Calculated mean nearest-neighbour distance and density for crystals that contain phosphorus

We used SevenNet with SevenNet-0+D3(BJ) to calculate the mean nearest-neighbour distance and density of 10 crystals that contain phosphorus. The table shows what came out. Only the mean atomic mass is not a calculated result here. It follows from the formula alone.

\begin{tabular}{lrrr}
\hline
crystal & mean nearest-neighbour distance (Å) & density (g/cm³) & mean atomic mass (u) \\
\hline
AlGa4P5 (R3m) & 2.3556 & 3.795 & 46.07 \\
Al2InP3 (Imm2) & 2.3854 & 3.320 & 43.62 \\
GaIn4P5 (R3m) & 2.4890 & 4.652 & 68.39 \\
Al2SbP (P-4m2) & 2.4411 & 3.577 & 51.67 \\
AlGaInP3 (Cm) & 2.3851 & 3.865 & 50.74 \\
Hg3PIO4 (P2\_13) & 1.9786 & 8.700 & 91.52 \\
AlGa5P6 (P3m1) & 2.3548 & 3.854 & 46.79 \\
GaInP2 (P3m1) & 2.4093 & 4.497 & 61.62 \\
AlIn4P5 (R3m) & 2.4855 & 4.369 & 64.11 \\
Al2GaAs2P (Cm) & 2.3906 & 3.847 & 50.75 \\
\hline
\end{tabular}

Looking at the density, the two ends are Hg3PIO4 (8.700 g/cm³) and Al2InP3 (3.320 g/cm³). In general, the mean atomic mass and the density go up together, although not in every case. This does not hold for Al2SbP and AlGa5P6, though: the mean atomic mass of Al2SbP is higher (51.67 u compared with 46.79 u), yet its density is lower than that of AlGa5P6 (3.577 g/cm³ compared with 3.854 g/cm³). Although Al2SbP has the heavier atoms, they are spread over more volume, 23.987 Å³ versus 20.159 Å³ for AlGa5P6. That is why Al2SbP is the less dense of the two. The 7 crystals that contain aluminium have a mean density of 3.804 g/cm³, compared with 5.950 g/cm³ for the others.